**Mean nearest-neighbour distance, formation energy and effective hole mass of crystals that contain caesium**

We calculated the mean nearest-neighbour distance, formation energy and effective hole mass of 8 crystals that contain caesium with TPSS. The calculations used VASP 6.6.1. The table gives the results.

| crystal | structure | mean nearest-neighbour distance (Å) | formation energy (eV/atom) | hole mass (mₑ) |
|---|---|---|---|---|
| CsLiTe | P4/nmm | 3.2084 | -1.1379 | 0.8 |
| Cs2Mg2SbP | P4mm | 3.0863 | -0.6316 | 0.6 |
| Cs3SbAsBr9 | P3m1 | 2.9566 | -1.2429 | 1.5 |
| CsRbAgSbCl6 | F-43m | 2.9002 | -1.2919 | 0.4 |
| Cs3SbAsCl9 | P3m1 | 2.7989 | -1.4141 | 1.2 |
| Cs2BaV4O12 | P4/mmm | 1.9285 | -2.4691 | 2.9 |
| Cs2SrV4O12 | P4/mmm | 1.9151 | -2.4619 | 2.8 |
| Cs2CaV4O12 | P4/mmm | 1.9041 | -2.4433 | 2.7 |

- For effective hole mass, Cs2BaV4O12 stands at the top with 2.9 mₑ. CsRbAgSbCl6 stands at the bottom with 0.4 mₑ.
- Effective hole mass and formation energy mostly run in opposite directions. A larger effective hole mass usually comes with a lower formation energy.
- Compare CsLiTe with CsRbAgSbCl6. The effective hole mass of CsLiTe is larger, at 0.8 mₑ against 0.4 mₑ. But its formation energy is higher, at -1.1379 eV/atom against -1.2919 eV/atom.
- The mean effective hole mass is 2.8 mₑ among the 3 crystals that contain vanadium and 0.9 mₑ among the remaining ones.
- In the series Cs2CaV4O12 2.7 mₑ, Cs2SrV4O12 2.8 mₑ, Cs2BaV4O12 2.9 mₑ, one element moves down its group. The effective hole mass rises at each step.

Whether every crystal here can be made is not settled by these calculations. Some are hypothetical.